For this exercise I calculated the minimum direct gap and electron affinity of 11 films with (100) faces with PBEsol, running VASP 6.6.1, and collected the results in the table below.

```
crystal           crystal structure              film  minimum direct gap (eV)  electron affinity (eV)
RbTlO(100)                   P4/nmm             5.1 Å                      1.6                     2.4
Sc3AlN4(100)                 I4/mmm             6.6 Å                      0.5                     3.2
Si3Ge(100)                     C2/m  12.7 Å, H-capped                      0.9                     3.9
GeSn(100)                      Pmma  10.8 Å, H-capped                      0.5                     4.0
Ga3Sb2As(100)                 I-4m2             8.5 Å                      0.4                     4.2
AlGa4As3P2(100)               I-4m2             7.9 Å                      1.4                     4.2
Cd2Hg3Te4Se(100)               Imm2             9.1 Å                      0.9                     4.3
ZrTiO4(100)                    Pmma             7.8 Å                      2.9                     4.3
AlIn2Cu3O6(100)                C2/m            14.1 Å                      0.2                     5.5
TiSiO4(100)                  Pmn2_1             4.2 Å                      0.6                     6.1
SnO2(100)                  P4_2/mnm             7.2 Å                      1.7                     6.4
```

The electron affinity and minimum direct gap columns show no clear relation to each other. The largest minimum direct gap in the table belongs to ZrTiO4(100) (2.9 eV), the smallest to AlIn2Cu3O6(100) (0.2 eV).